**Films that contain tellurium: calculated electron affinity, band gap and ionisation energy**

Below are 18 films that contain tellurium with their electron affinity, band gap and ionisation energy, as calculated using VASP with HSEsol. Prior to the calculations, each structure was relaxed with PBEsol.

```
crystal            crystal structure                    film  electron affinity (eV)  band gap (eV)  ionisation energy (eV)
Pb2TeSe(010)                       –  8 Å, Se at the surface                   4.286           0.91                   5.199
Zn2TeSe(11-20)                  P3m1                  10.3 Å                   3.398           2.55                   5.944
SnPbTeSe(11-20)                  R3m                   6.6 Å                   4.024           0.65                   4.673
Hg2TeSe(11-20)                   R3m                   4.5 Å                   3.763           1.90                   5.660
HgCdTe2(100)                  Pmn2_1                   6.9 Å                   3.704           2.11                   5.815
Ge3TeSeS(010)                     Cm                   5.9 Å                   4.183           0.86                   5.046
Ge5Te2Se2S(010)                   Cm                   8.0 Å                   3.981           1.13                   5.107
ZnHg2Te2Se(100)                 Imm2                   4.4 Å                   3.605           2.01                   5.611
Ge2BiSbTe5(010)                   Cm                  12.1 Å                   4.009           0.98                   4.989
MgZnTe2(11-20)                   R3m                   4.4 Å                   2.837           3.41                   6.244
RhAsTe(001)                    P2_13                  15.4 Å                   4.698           0.57                   5.265
CdPbTeSe(11-20)                 P3m1                   4.6 Å                   3.132           2.51                   5.637
SnTe(001)                  rock salt                  15.7 Å                   3.806           0.50                   4.301
HgTe(110)                zinc blende                   9.2 Å                   4.144           1.21                   5.357
BaTe(110)                  rock salt                   9.8 Å                   2.372           2.18                   4.551
Sn2TeSe(11-20)                  R-3m                   4.3 Å                   3.556           1.59                   5.143
PbTe(001)                  rock salt                   9.7 Å                   3.685           1.17                   4.856
Cd2HgTe2Se(11-20)               P3m1                   4.5 Å                   3.426           2.43                   5.855
```

Of all entries, MgZnTe2(11-20) has the largest band gap at 3.41 eV, while SnTe(001) has the smallest at 0.50 eV. Where electron affinity is larger, band gap is usually smaller. Compare Pb2TeSe(010) with SnTe(001). The electron affinity of Pb2TeSe(010) is larger (4.286 eV against 3.806 eV), yet its band gap (0.91 eV) is larger than that of SnTe(001) (0.50 eV).